Values of density and mean nearest-neighbour distance in crystals of two elements

What follows is a table of density and mean nearest-neighbour distance for 11 crystals of two elements, computed with r2SCAN+D3(BJ) in GPAW 26.7.0.

| crystal | structure | density (g/cm³) | mean nearest-neighbour distance (Å) |
|---|---|---|---|
| SiC | zinc blende | 3.2 | 1.8843 |
| SiI4 | P-43m | 3.9 | 2.4454 |
| CdSe | rock salt | 7.1 | 2.8222 |
| ZnSe | NiAs type | 6.5 | 2.6480 |
| TiTe3 | P2_1/m | 6.7 | 2.8012 |
| Ba2P | R-3m | 3.4 | 3.1808 |
| SiH | P-3m1 | 1.5 | 1.4902 |
| ZnCl2 | P4_2/nmc | 3.2 | 2.2688 |
| HfTe2 | Pa-3 | 8.2 | 2.8925 |
| HgBr2 | P4_2/nmc | 6.0 | 2.6571 |
| TiSe2 | P6_3mc | 5.2 | 2.5455 |

The mean nearest-neighbour distance is largest for Ba2P (3.1808 Å) and smallest for SiH (1.4902 Å). The density and the mean nearest-neighbour distance mostly move together in this table, with a higher density usually meaning a larger mean nearest-neighbour distance. An example that does not fit is ZnSe, whose density of 6.5 g/cm³ is higher than the 3.4 g/cm³ of Ba2P, while its mean nearest-neighbour distance, at 2.6480 Å, is smaller than the 3.1808 Å of Ba2P.